# Crystals of space group I-4: computed elastic constant C44 and Young's modulus

The following table holds the elastic constant C44 and Young's modulus of 9 crystals of space group I-4. All values come from calculations with MACE-MPA-0 in MACE.

<table>
<tr><th>crystal</th><th>C44 (GPa)</th><th>Young's modulus (GPa)</th></tr>
<tr><td>SiGeSn2O8</td><td>27</td><td>134.94</td></tr>
<tr><td>ZrHfSiGeS8</td><td>24</td><td>87.08</td></tr>
<tr><td>TiAlAgTe4</td><td>10</td><td>18.40</td></tr>
<tr><td>MgZnSi2Sb4</td><td>22</td><td>42.57</td></tr>
<tr><td>ZnCu2SnO4</td><td>23</td><td>45.17</td></tr>
<tr><td>Ga5SbP4</td><td>52</td><td>106.63</td></tr>
<tr><td>Li2GaInS4</td><td>33</td><td>55.56</td></tr>
<tr><td>AlSbO4</td><td>11</td><td>29.34</td></tr>
<tr><td>AlIn4SbP4</td><td>40</td><td>76.10</td></tr>
</table>

Crystals with a higher Young's modulus mostly have a higher elastic constant C44 as well. A comparison of SiGeSn2O8 and AlIn4SbP4 runs against this tendency. SiGeSn2O8 has the higher Young's modulus of the two (134.94 GPa against 76.10 GPa), while its elastic constant C44 (27 GPa) is lower than that of AlIn4SbP4 (40 GPa). Averaging over the 3 crystals that contain aluminium, we obtain a Young's modulus of 41.28 GPa. The remaining crystals average 78.66 GPa.